# Formation energy, volume per atom and Fermi velocity of crystals that contain germanium

Below are the formation energy, volume per atom and Fermi velocity of 11 crystals that contain germanium. None of these numbers are measured. They come from PBEsol calculations done in VASP. The mean atomic mass is listed for reference. It is fixed by the formula rather than computed.

```json
[
  {"crystal": "Ca2GaGe", "structure": "Amm2", "formation energy (eV/atom)": -0.631, "volume per atom (Å³)": 24.74, "mean Fermi velocity (×10⁵ m/s)": 4.3, "mean atomic mass (u)": 55.63},
  {"crystal": "LaGe2", "structure": "P6/mmm", "formation energy (eV/atom)": -0.704, "volume per atom (Å³)": 23.21, "mean Fermi velocity (×10⁵ m/s)": 5.4, "mean atomic mass (u)": 94.72},
  {"crystal": "CaSiGe", "structure": "R3m", "formation energy (eV/atom)": -0.458, "volume per atom (Å³)": 22.72, "mean Fermi velocity (×10⁵ m/s)": 4.3, "mean atomic mass (u)": 46.93},
  {"crystal": "CaGe2", "structure": "P6/mmm", "formation energy (eV/atom)": -0.422, "volume per atom (Å³)": 22.62, "mean Fermi velocity (×10⁵ m/s)": 8.0, "mean atomic mass (u)": 61.78},
  {"crystal": "Y2SiGe", "structure": "Amm2", "formation energy (eV/atom)": -0.944, "volume per atom (Å³)": 21.51, "mean Fermi velocity (×10⁵ m/s)": 4.5, "mean atomic mass (u)": 69.63},
  {"crystal": "AlGe2Sn", "structure": "Pmm2", "formation energy (eV/atom)": 0.153, "volume per atom (Å³)": 20.28, "mean Fermi velocity (×10⁵ m/s)": 9.5, "mean atomic mass (u)": 72.74},
  {"crystal": "AuGe2", "structure": "fluorite", "formation energy (eV/atom)": 0.061, "volume per atom (Å³)": 19.85, "mean Fermi velocity (×10⁵ m/s)": 8.6, "mean atomic mass (u)": 114.08},
  {"crystal": "TiGe", "structure": "R-3m", "formation energy (eV/atom)": -0.371, "volume per atom (Å³)": 15.80, "mean Fermi velocity (×10⁵ m/s)": 3.7, "mean atomic mass (u)": 60.25},
  {"crystal": "AlPd2Ge", "structure": "C222", "formation energy (eV/atom)": -0.445, "volume per atom (Å³)": 15.11, "mean Fermi velocity (×10⁵ m/s)": 5.9, "mean atomic mass (u)": 78.11},
  {"crystal": "Cr3Ge", "structure": "Cu3Au type", "formation energy (eV/atom)": 0.118, "volume per atom (Å³)": 11.82, "mean Fermi velocity (×10⁵ m/s)": 2.3, "mean atomic mass (u)": 57.15},
  {"crystal": "ZnNi2Ge", "structure": "Heusler", "formation energy (eV/atom)": -0.288, "volume per atom (Å³)": 11.74, "mean Fermi velocity (×10⁵ m/s)": 6.4, "mean atomic mass (u)": 63.85}
]
```

If you compare Fermi velocities and mean atomic masses, the crystals with the higher Fermi velocities mostly also have the higher mean atomic masses. CaGe2 goes against this. Its Fermi velocity is higher than that of LaGe2 (8.0 ×10⁵ m/s against 5.4 ×10⁵ m/s), yet its mean atomic mass is lower (61.78 u against 94.72 u). Looking at the Fermi velocity, the range runs from 2.3 ×10⁵ m/s for Cr3Ge up to 9.5 ×10⁵ m/s for AlGe2Sn.